# Shear modulus, bulk modulus and volume per atom in a set of crystals that contain oxygen

We calculated the shear modulus, bulk modulus and volume per atom of 12 crystals that contain oxygen with rigid-ion Morse, using LAMMPS 22 Jul 2025. The table shows the results. The mean atomic mass was not calculated with the method above. It follows from the chemical formula.

| crystal | structure | mean atomic mass (u) | shear modulus (GPa) | bulk modulus (GPa) | volume per atom (Å³) |
|---|---|---|---|---|---|
| Ba4SiGe3O12 | P1 | 49 | 17.88 | 34.82 | 17.343 |
| ZrSiO4 | F-43m | 31 | 18.09 | 106.23 | 24.375 |
| SnSiO4 | P6_3mc | 35 | 23.58 | 97.53 | 22.530 |
| SrCa3Al6O13 | R3m | 25 | 24.90 | 93.44 | 14.963 |
| Ca2SiO4 | P2_1/c | 25 | 25.90 | 79.50 | 13.752 |
| Mg3ZnO4 | P-43m | 25 | 31.81 | 128.31 | 12.002 |
| MgZn6O7 | Imm2 | 38 | 36.78 | 146.85 | 11.720 |
| ZnO | zinc blende | 41 | 37.99 | 151.57 | 11.656 |
| Ca3ZnO4 | R-3m | 31 | 53.60 | 127.69 | 12.448 |
| ZrGeO4 | P2/c | 38 | 59.55 | 204.91 | 12.204 |
| MgSc3ZnAlO8 | R3m | 27 | 75.52 | 173.64 | 11.342 |
| ScAlO3 | Imma | 24 | 93.86 | 213.36 | 9.815 |

The shear modulus and the bulk modulus tend to rise together: a higher shear modulus usually goes with a higher bulk modulus. The tendency does not hold for Ca2SiO4 and ZrSiO4. Although the shear modulus of Ca2SiO4 is higher (25.90 GPa against 18.09 GPa), its bulk modulus is lower (79.50 GPa against 106.23 GPa). The bulk modulus ranges from 34.82 GPa for Ba4SiGe3O12 to 213.36 GPa for ScAlO3.